## Calculated mean nearest-neighbour distance, formation energy, density and density of states near the Fermi level of crystals that contain silicon

For 9 crystals that contain silicon we calculated the mean nearest-neighbour distance, formation energy, density and density of states near the Fermi level with PBEsol, running GPAW, and the results are summarised below.

| crystal | structure | mean nearest-neighbour distance (Å) | formation energy (eV/atom) | density (g/cm³) | DOS within 0.2 eV of the Fermi level (states/eV per atom) |
|---|---|---|---|---|---|
| Ni2PtIrSi2Ge2 | Pm | 2.35 | −0.502 | 10.57 | 0.26 |
| HfTa2SiC4 | P3m1 | 2.01 | 0.016 | 9.55 | 0.54 |
| TiTa2Si3Ge3 | C2 | 2.60 | −0.496 | 8.79 | 0.25 |
| NbWSi4 | C2/m | 2.63 | −0.511 | 7.73 | 0.26 |
| CoNiSi2 | P2_1 | 2.32 | −0.617 | 6.64 | 0.40 |
| TaSiGe2 | P3m1 | 2.45 | 0.631 | 6.56 | 0.78 |
| LaRhSi3 | I4mm | 2.52 | −0.900 | 6.12 | 0.35 |
| NbMoSi4 | Cmmm | 2.64 | −0.569 | 6.00 | 0.29 |
| Mg3SiSe | P3m1 | 2.67 | −0.354 | 2.83 | 0.05 |

In most cases a crystal with a larger mean nearest-neighbour distance has a lower density of states near the Fermi level. The tendency does not hold for TaSiGe2 against CoNiSi2: the mean nearest-neighbour distance is larger for TaSiGe2 (2.45 Å against 2.32 Å), whereas its density of states near the Fermi level is higher (0.78 states/eV per atom against 0.40 states/eV per atom).